For 10 crystals of space group P1, the table lists mean nearest-neighbour distance and density. These are calculated values, obtained with MACE-MPA-0+D3(BJ) in MACE. Bear in mind that these calculations say nothing about whether every one of these crystals can be made. Some are known only as predictions.

| crystal | mean nearest-neighbour distance (Å) | density (g/cm³) |
|---|---|---|
| Hf4As2BrClO4 | 2.26 | 9.067 |
| AlIn7O12 | 2.08 | 7.093 |
| AlIn5WO12 | 1.99 | 7.049 |
| ZrHf2Si3N8 | 1.80 | 6.703 |
| Cs2BiSbO4 | 2.28 | 5.764 |
| Zn2Ag4Si2S5O3 | 2.02 | 4.909 |
| Sn4S7O | 2.38 | 4.816 |
| Zn4Sn4SbP7 | 2.42 | 4.750 |
| Be4I5Br3 | 2.29 | 4.057 |
| TiVP4O14 | 1.57 | 2.833 |

As far as this table goes, knowing the mean nearest-neighbour distance of a crystal tells you little about its density. Although Hf4As2BrClO4 and Cs2BiSbO4 share nearly the same mean nearest-neighbour distance, 2.26 Å against 2.28 Å, the density of Hf4As2BrClO4 is 9.067 g/cm³ and that of Cs2BiSbO4 is 5.764 g/cm³, a clear difference.